Using MACE-MPA-0 in MACE, the defect formation energy, outward shift of the neighbours and maximum shift of a host atom were calculated for 17 point defects in crystals that contain nitrogen, and the results are tabulated below.

| crystal | crystal structure | defect | defect formation energy (eV) | mean outward shift of neighbours (Å) | max. shift of a host atom (Å) |
|---|---|---|---|---|---|
| AlGa2N3 | P6_3mc | N vacancy (next to 4 Ga), cell of 47 atoms | 3.409 | −0.070 | 0.086 |
| TaN | P-62m | N vacancy, cell of 35 atoms | 0.180 | −0.059 | 0.218 |
| Ta2NbN3 | R32 | N vacancy, cell of 23 atoms | 3.465 | −0.009 | 0.031 |
| WMoN2 | P3m1 | Mo-on-W antisite (site 1 of 2), −2% biaxial strain in the (0001) plane, cell of 32 atoms | −0.256 | −0.002 | 0.011 |
| Ti2AlN3 | C2/m | N vacancy (site 3 of 4), cell of 35 atoms | 2.846 | 0.022 | 0.091 |
| Hf2Ti2CN3 | R-3m | N vacancy (next to 3 Hf and 3 Ti), cell of 31 atoms | 3.296 | 0.037 | 0.069 |
| TaVN2 | P-6 | Ta-on-V antisite (site 1 of 3), cell of 36 atoms | −0.636 | 0.058 | 0.076 |
| TaNbN2 | P-6m2 | Nb vacancy, cell of 35 atoms | 2.178 | 0.062 | 0.133 |
| Zr3Hf3CN5 | P2/m | Zr vacancy (next to 6 N), cell of 23 atoms | 2.805 | 0.069 | 0.077 |
| Zr7HfN8 | C2/m | Zr vacancy (site 1 of 4), cell of 31 atoms | 2.593 | 0.073 | 0.127 |
| AlN | I4/mmm | Al vacancy, −2% biaxial strain in the (001) plane, cell of 31 atoms | 4.823 | 0.079 | 0.096 |
| YSc4N5 | I4/m | Y vacancy, cell of 39 atoms | 7.273 | 0.099 | 0.128 |
| Ga5InN6 | Pm | In-on-Ga antisite (site 3 of 5), cell of 24 atoms | 1.404 | 0.136 | 0.170 |
| Al2GaInN4 | I-4 | In-on-Ga antisite, cell of 32 atoms | 1.319 | 0.144 | 0.147 |
| ScAlInN3 | P3m1 | Al vacancy, cell of 23 atoms | 5.894 | 0.155 | 0.189 |
| GaAlN2 | P3m1 | Ga vacancy (site 1 of 2), cell of 31 atoms | 6.683 | 0.162 | 0.256 |
| Mg2SiSnN4 | I-4 | Sn-on-Si antisite, cell of 40 atoms | 3.554 | 0.283 | 0.286 |

The largest maximum shift of a host atom belongs to the Sn-on-Si antisite in Mg2SiSnN4 and the smallest maximum shift of a host atom to the Mo-on-W antisite in WMoN2. As a tendency, a larger maximum shift of a host atom goes with a larger outward shift of the neighbours. For the N vacancy in TaN and the Zr vacancy in Zr3Hf3CN5 the order is different: the N vacancy in TaN has the larger maximum shift of a host atom (0.218 Å versus 0.077 Å), while its outward shift of the neighbours (−0.059 Å) is smaller than that of the Zr vacancy in Zr3Hf3CN5 (0.069 Å). The defects are neutral, and their energies are for atoms exchanged with the pure elements.